## Overview of Fermi velocity, density and volume per atom for crystals that contain tantalum

For 11 crystals that contain tantalum we calculated the Fermi velocity, density and volume per atom with vdW-DF-cx in SIESTA, and the results are in the table below. The mean atomic mass in the table comes straight from the formula, not from the calculations.

```
crystal             mean Fermi velocity (×10⁵ m/s)  density (g/cm³)  volume per atom (Å³)  mean atomic mass (u)
TaMo (CsCl type)                               8.2            13.97                  16.5                138.45
TaWSi (P3m1)                                   5.3            13.20                  16.5                130.96
TaGe (zinc blende)                             3.9             8.66                  24.3                126.79
Ta2VMn (P2/m)                                  3.9            13.05                  14.9                116.94
TaV (Cmmm)                                     4.0            12.32                  15.6                115.95
TaSbCl (P3m1)                                  5.3             8.54                  21.9                112.72
TaN (rock salt)                                9.8            15.28                  10.6                 97.48
TaC (rock salt)                                9.6            14.50                  11.1                 96.48
TaS2 (R3m)                                     2.8             7.24                  18.7                 81.69
TaAl3 (I4/mmm)                                 3.4             6.88                  15.8                 65.47
TaSiC2 (R3m)                                   3.7             7.81                  12.4                 58.26
```

On the whole, the density and the Fermi velocity go up together: a higher density tends to come with a higher Fermi velocity. Ta2VMn and TaSbCl go the other way. Although the density of Ta2VMn (13.05 g/cm³) is higher than that of TaSbCl (8.54 g/cm³), the Fermi velocity of Ta2VMn (3.9 ×10⁵ m/s) is lower than that of TaSbCl (5.3 ×10⁵ m/s). In terms of Fermi velocity, TaS2 sits at the low end with 2.8 ×10⁵ m/s and TaN at the high end with 9.8 ×10⁵ m/s.